Crystals that contain manganese: calculated net spin moment per atom and band gap on the k-point mesh

This table collects calculated net spin moment per atom and band gap on the k-point mesh for 19 crystals that contain manganese, obtained with r2SCAN in VASP. Before these calculations, the structures were relaxed with PBE+U. A gap below 0.1 eV counts as zero. The mean atomic mass is not a result of the calculations but follows from the formula.

\begin{tabular}{lrrrr}
\hline
crystal & structure & net moment per atom (μB) & gap on the k-point mesh (eV) & mean atomic mass (u) \\
\hline
RbK2Mn2F7 & I4/mmm & 0.000 & 3.47 & 33.88 \\
MgMn2F8 & I422 & 0.000 & 2.74 & 26.02 \\
Li2MnCrO4 & C2/c & 0.000 & 1.26 & 23.10 \\
LiVMnF6 & P321 & 0.333 & 1.13 & 25.20 \\
Cs2MnFeF8 & P2\_1/c & 0.083 & 1.12 & 44.05 \\
KMn2F5 & Imma & 0.000 & 1.07 & 30.50 \\
Ta2Mn2Fe2O9 & P-3c1 & 0.000 & 0.91 & 48.50 \\
Ca6Mn3FeO12 & R32 & 0.227 & 0.83 & 29.69 \\
BaMn2B2O7 & P1 & 0.666 & 0.59 & 31.73 \\
CaMnB3O7 & Cmme & 0.333 & 0.47 & 19.95 \\
ScMn3CuO8 & P6\_3mc & 0.692 & 0.38 & 30.87 \\
MnPdO3 & Pmma & 0.000 & 0.10 & 41.87 \\
MnZn2P2O9 & I4cm & 0.214 & 0.10 & 27.97 \\
Ca4MnFe8O17 & C2 & 0.486 & 0.00 & 31.13 \\
SrMn2CoO6 & C2/m & 0.700 & 0.00 & 35.24 \\
Rb2Mn2O3F2 & C2/m & 0.889 & 0.00 & 40.76 \\
Mn2OF5 & Pc & 0.875 & 0.00 & 27.61 \\
MnCrGaO4 & Imma & 1.143 & 0.00 & 34.38 \\
Ca4MnRuO8 & P4/mmm & 0.322 & 0.00 & 31.74 \\
\hline
\end{tabular}

The mean net spin moment per atom is 0.468 μB for the 14 crystals that contain oxygen and 0.083 μB for the others. Crystals with a larger band gap on the k-point mesh tend to have a smaller net spin moment per atom. LiVMnF6 and MnPdO3 are one exception to this tendency: LiVMnF6 has the larger band gap on the k-point mesh (1.13 eV against 0.10 eV), yet its net spin moment per atom is larger (0.333 μB against 0.000 μB). A calculated result does not prove that a crystal can be made. Some of the crystals in this set exist only on paper.